## Crystals that contain cobalt, degree of spin polarisation near the Fermi level and net spin moment per atom

Listed below are the degree of spin polarisation near the Fermi level and net spin moment per atom of 7 crystals that contain cobalt, as calculated with RPBE in GPAW 26.7.0. All calculations start from structures relaxed beforehand with PBEsol. The column with the mean atomic mass needs no calculation, since the formula alone determines it.

```
crystal             degree of spin polarisation (%)  net moment per atom (μB)  mean atomic mass (u)
Al5CoNi2Ru (Pmm2)                                17                       0.2                  45.8
CaCoNiAs2 (I-4m2)                                36                       0.2                  61.5
CoCu (Pmmn)                                      60                       0.8                  61.2
CoNi2Pd3 (Amm2)                                  79                       0.7                  82.6
CoCu3 (Pmm2)                                     56                       0.4                  62.4
ScInCo6N2 (P4/mmm)                               22                       0.5                  54.1
InCoAu (P6_3/mmc)                                53                       0.3                 123.6
```

In most cases, the crystal with the higher degree of spin polarisation near the Fermi level also has the larger net spin moment per atom. An exception: InCoAu has a degree of spin polarisation near the Fermi level of 53 % and ScInCo6N2 one of 22 %, so the degree of spin polarisation near the Fermi level of InCoAu is higher. Even so, the net spin moment per atom of InCoAu (0.3 μB) is smaller than that of ScInCo6N2 (0.5 μB).